Below are the distance to the site's neighbours and change in volume per atom for 11 point defects in crystals that contain zinc. I computed every value with PBEsol in VASP.

| crystal | crystal structure | defect | mean distance to neighbours (Å) | change in volume (%) |
|---|---|---|---|---|
| Zn2BeHg3S6 | Cm | 8.33% I | 2.846 | 7.0 |
| ZnCuO2 | P3m1 | 11.1% Bi | 2.227 | 3.6 |
| HfZn2O4 | spinel | P-doped, cell of 28 atoms | 2.458 | 3.3 |
| BaZn2As2 | I4/mmm | Te-doped, cell of 25 atoms | 2.778 | 2.2 |
| Zn2CdHgTe2Se2 | Pm | 25% Sb | 2.946 | 1.3 |
| Zn5CdSe3S3 | P3m1 | 5% Ga | 2.457 | 1.0 |
| ScZnInO4 | R3m | Ga-doped, cell of 28 atoms | 1.914 | 0.8 |
| CdZnS2 | P3m1 | Mn-doped, cell of 32 atoms | 2.394 | 0.4 |
| MgZn4Cd3O8 | Cm | 25% Cu | 1.993 | −1.0 |
| ZnSnO3 | R3c | Al-doped, cell of 40 atoms | 1.961 | −2.2 |
| MgZnSe2 | Cm | 25% N | 1.981 | −17.0 |

The distance to the site's neighbours and the change in volume per atom tend to rise together in this table, although a few rows break the pattern. Compare Zn2CdHgTe2Se2 with 25% Sb and ZnCuO2 with 11.1% Bi. The distance to the site's neighbours of Zn2CdHgTe2Se2 with 25% Sb is larger (2.946 Å against 2.227 Å), and still its change in volume per atom is smaller (1.3 % against 3.6 %). There is one more case of this kind. Although the distance to the site's neighbours of MgZn4Cd3O8 with 25% Cu (1.993 Å) is larger than that of Ga-doped ScZnInO4 (1.914 Å), the change in volume per atom of MgZn4Cd3O8 with 25% Cu is smaller, −1.0 % compared with 0.8 % for Ga-doped ScZnInO4. Taking only the 5 crystals that contain oxygen, I get a mean distance to the site's neighbours of 2.111 Å. The others give 2.567 Å.